# Computed band gap and elastic constant C44 across crystals that contain germanium

For 20 crystals that contain germanium, I calculated band gap and elastic constant C44 with LDA in Quantum ESPRESSO 7.5, and the table collects them.

```
crystal	band gap (eV)	C44 (GPa)
PbGeO3 (cubic perovskite)	0.00	152.6
CaGeO3 (cubic perovskite)	1.18	142.2
MgGeN2 (I-42d)	2.83	140.9
LiCo2Ge (Heusler)	0.00	139.7
TiNiGe (half-Heusler)	0.69	105.0
LiCu2Ge (Heusler)	0.00	98.3
HfPtGe (half-Heusler)	1.20	84.9
ZrPtGe (half-Heusler)	1.29	81.2
TiPdGe (half-Heusler)	0.75	81.2
ZrPdGe (half-Heusler)	0.73	78.0
ZrMnIrGe (F-43m)	0.30	68.5
HfMnIrGe (F-43m)	0.17	67.3
LiAlGe (half-Heusler)	0.00	59.8
LiAg2Ge (Heusler)	0.00	59.2
ZrGe2SnO6 (P4/mmm)	1.62	53.0
ZrGeO4 (I-4m2)	3.25	38.9
NiGe2 (fluorite)	0.00	38.0
CaMgGe (half-Heusler)	0.70	28.2
AlCuGe (half-Heusler)	0.00	15.8
SrMgGe (half-Heusler)	0.93	15.0
```

In this table, elastic constant C44 and band gap don't appear to be related in any clear way. Between MgGeN2 and LiCo2Ge there is little difference in elastic constant C44 (140.9 GPa vs. 139.7 GPa), but a clear one in band gap (2.83 eV vs. 0.00 eV).